This table covers 11 point defects in crystals that contain tellurium. It shows gap between filled and empty levels and defect formation energy. These were computed with PBE, using Quantum ESPRESSO 7.5.

| crystal | crystal structure | defect | gap between filled and empty levels (eV) | defect formation energy (eV) |
|---|---|---|---|---|
| ZnTe | zinc blende | O interstitial, cell of 33 atoms | 1.12 | -0.163 |
| NaTeH6O6F | R3 | H vacancy (site 1 of 2), cell of 29 atoms | 0.83 | 3.150 |
| ZnCd2Te3 | P3m1 | Te vacancy (site 4 of 6), cell of 35 atoms | 0.73 | 2.419 |
| Ge4TeSe2S | R3m | Te interstitial, cell of 33 atoms | 0.37 | 1.879 |
| Cd6Te2SeS3 | P3m1 | S vacancy (site 1 of 3), cell of 35 atoms | 0.31 | 2.462 |
| PbTe | rock salt | Te vacancy, cell of 31 atoms | 0.23 | 1.973 |
| ZnCd2HgTe4 | I-4 | Hg-on-Cd antisite (site 1 of 2), cell of 40 atoms | 0.19 | 0.619 |
| In2TeC | R3m | Te vacancy, cell of 27 atoms | 0.16 | 0.734 |
| ZnCd3Te2Se2 | Cmm2 | Te-on-Zn antisite, cell of 32 atoms | 0.10 | 2.678 |
| Sn4Te2SeS | P2/m | S-on-Se antisite, −1.5% biaxial strain in the (001) plane, cell of 32 atoms | 0.02 | 0.056 |
| ZnCdHgTe3 | Imm2 | Cd vacancy, cell of 29 atoms | 0.00 | 2.228 |

The highest defect formation energy in the table belongs to the H vacancy in NaTeH6O6F. The lowest belongs to the O interstitial in ZnTe. In this table, gap between filled and empty levels and defect formation energy show no clear relation. We treat neutral defects only. Atoms are exchanged with the pure elements.